Band gap and electron affinity of 6 films that contain silicon, from PBEsol calculations in VASP. The structures used had been relaxed with LDA.

\begin{tabular}{lrrrr}
\hline
crystal & crystal structure & film & band gap (eV) & electron affinity (eV) \\
\hline
SiGeO4(100) & Pmn2\_1 & 6.9 Å & 1.26 & 5.57 \\
ZrSi3O8(100) & Cmmm & 8.9 Å & 1.98 & 4.77 \\
SiO2(001) & P4\_12\_12 & 8.6 Å & 3.67 & 4.28 \\
Si2Ge3Sn(010) & Imm2 & 18.0 Å, H-capped & 0.39 & 3.69 \\
Si3Ge(11-20) & P3m1 & 9.6 Å, H-capped & 1.20 & 3.43 \\
MgSiO3(11-20) & R-3 & 9.4 Å & 3.80 & 2.92 \\
\hline
\end{tabular}

Band gap and electron affinity show no clear relation in this table. Averaged over the 3 crystals that contain germanium, band gap is 0.95 eV. The remaining crystals average 3.15 eV. Of all entries, MgSiO3(11-20) has the largest band gap and Si2Ge3Sn(010) the smallest band gap, with 3.80 eV and 0.39 eV.